The table below holds 13 crystals of space group R-3m. Its columns give the degree of spin polarisation near the Fermi level and maximum atomic spin moment. The values come from calculations with r2SCAN in VASP. The crystal structures were relaxed beforehand with PBEsol. The column for mean atomic mass comes from the chemical formula alone.

| crystal | degree of spin polarisation (%) | mean atomic mass (u) | max. spin moment of an atom (μB) |
|---|---|---|---|
| TlCuF4 | 77.36 | 57 | 0.429 |
| TiNbO4 | 99.94 | 34 | 0.599 |
| TiOF | 100.00 | 28 | 0.931 |
| NaNiO2 | 100.00 | 28 | 0.935 |
| HfVO4 | 100.00 | 49 | 1.130 |
| Co5Cu3 | 58.92 | 61 | 1.905 |
| CsNdTe2 | 98.01 | 133 | 2.950 |
| FeNi2Pt | 69.18 | 92 | 2.989 |
| Mn2PI | 31.95 | 67 | 3.139 |
| Mn2PBr | 23.87 | 55 | 3.186 |
| Mn2PCl | 30.63 | 44 | 3.258 |
| MnAl2Pt4Ru | 14.39 | 124 | 3.897 |
| GdYAs2 | 27.81 | 99 | 6.794 |

In Mn2PCl 30.63 %, Mn2PBr 23.87 %, Mn2PI 31.95 %, one element moves down its group. The degree of spin polarisation near the Fermi level rises at some steps and falls at others. A higher degree of spin polarisation near the Fermi level usually means a smaller maximum atomic spin moment in this table. The link is a tendency, not an exact one. One exception is HfVO4 against TlCuF4. HfVO4 has the higher degree of spin polarisation near the Fermi level (100.00 % against 77.36 %). Yet its maximum atomic spin moment is larger: 1.130 μB against 0.429 μB. Likewise, compare NaNiO2 with TiNbO4. The degree of spin polarisation near the Fermi level of NaNiO2 is 100.00 %, and that of TiNbO4 is 99.94 %. The higher degree of spin polarisation near the Fermi level belongs to NaNiO2. The maximum atomic spin moment of NaNiO2 is nevertheless larger, with 0.935 μB against 0.599 μB. The mean degree of spin polarisation near the Fermi level is 25.21 % for the 4 crystals that contain manganese. It is 81.25 % for the others.